The following table gathers 8 crystals that contain oxygen. For each of them, the band gap and volume per atom were obtained by calculation with PBE+D3(BJ) in ABINIT.

```
crystal          band gap (eV)  volume per atom (Å³)
SiO2 (P6_222)              5.6                13.724
LuAlO3 (R-3c)              5.0                10.109
SiO2 (fluorite)            2.0                 7.840
SnO2 (P6_3mc)              1.6                13.277
Sb2IBrO2 (P4mm)            1.3                21.476
GaInO2 (P-6m2)             0.0                14.888
GaCuO2 (P4mm)              0.0                12.229
AlCuO2 (P4/mmm)            0.0                10.495
```

For the crystals at hand, the volume per atom does not follow the band gap in any recognisable way.